The table below lists the density of states near the Fermi level and work function of 10 films that contain boron, all calculated with PBE in SIESTA 5.4.2. The geometries used here come from an earlier relaxation with PBEsol.

```
crystal            crystal structure                    film  DOS within 0.2 eV of the Fermi level (states/eV per atom)  work function (eV)
CoB4(010)                       Pnnm                  10.6 Å                                                        0.4                5.47
CoB(010)                           –  11 Å, B at the surface                                                        0.5                4.80
Fe3Co2Ni5B10(010)                  –  7 Å, Co at the surface                                                        0.5                4.68
Co2B(101)                     I4/mcm                   4.8 Å                                                        1.2                4.50
FeNiB2(010)                        –  7 Å, Fe at the surface                                                        0.5                4.47
Mn2Fe3Ni5B10(010)                  –  7 Å, Mn at the surface                                                        0.5                4.34
Nb3B2(100)                    P4/mbm                   9.2 Å                                                        0.5                3.47
TiB(001)                        Pnma                   4.5 Å                                                        1.0                3.43
LaNiBP(100)                   P4/nmm                   8.1 Å                                                        0.4                3.21
HfTi3B2C2(100)                     –  9 Å, Hf at the surface                                                        0.4                2.59
```

At the top of the range, the work function of CoB4(010) is largest, at 5.47 eV. At the bottom sits HfTi3B2C2(100), with 2.59 eV. Across this set, knowing the work function of a crystal says little about its density of states near the Fermi level.